Mean nearest-neighbour distance and density in crystals of three elements

This table holds mean nearest-neighbour distance and density of 8 crystals of three elements. Each value is a WC result from SIESTA 5.4.2.

```
crystal,structure,mean nearest-neighbour distance (Å),density (g/cm³)
InTlS2,P6_3/mmc,2.78,6.7
Ni2PdSb4,C2/m,2.64,8.5
Mg5Cd3S8,P-4,2.48,3.1
ZrHfN2,P4/mmm,2.27,10.6
Zr2HfN3,P2_1/m,2.25,9.5
NaNbO2,P6_3/mmc,2.20,5.5
Zr3Ti4N7,C2/m,2.14,6.3
ZrHf3O8,I-42m,2.07,9.5
```

10.6 g/cm³ for ZrHfN2 is the highest density listed. The lowest is 3.1 g/cm³, for Mg5Cd3S8. Across these crystals, density does not follow mean nearest-neighbour distance in any clear way. Averaged over the 3 crystals that contain hafnium, the density comes to 9.9 g/cm³. Over the others it comes to 6.0 g/cm³.